# The mean nearest-neighbour distance and density of crystals that contain nitrogen

Using PBE in Quantum ESPRESSO, we calculated the mean nearest-neighbour distance and density of 14 crystals that contain nitrogen, and the results are collected in the table below. The figure for mean atomic mass is no product of the calculations: the formula fixes it.

```
crystal           mean atomic mass (u)  mean nearest-neighbour distance (Å)  density (g/cm³)
In2B2AsN3 (Cm)                      46                               1.7563             5.89
Fe3CoN (R3m)                        48                               1.7761             7.31
TaCrN2 (P3m1)                       65                               1.9289             9.19
Ta2CN (P3m1)                        97                               2.0441            11.81
Al3In3PN5 (P3m1)                    44                               2.0637             5.04
Fe3RhN (Pm-3m)                      57                               2.0831             8.29
HfTi3N4 (R-3m)                      47                               2.1548             7.73
HfMo2N3 (P-3m1)                     69                               2.2066            10.70
Zr2NbN3 (Immm)                      53                               2.2550             7.53
Zr2HfN3 (I4/mmm)                    67                               2.2589             9.30
Zr3N2 (R-3c)                        60                               2.2679             6.90
LaSc2N3 (P-3m1)                     45                               2.3580             5.48
Na2CaIN (P4/mmm)                    45                               2.6274             3.22
ZnBi3N (Pm-3m)                     141                               2.6897             9.57
```

The mean atomic mass and the mean nearest-neighbour distance show no clear relation to each other here. ZnBi3N has the largest mean nearest-neighbour distance in the table, 2.6897 Å, and In2B2AsN3 the smallest mean nearest-neighbour distance, 1.7563 Å.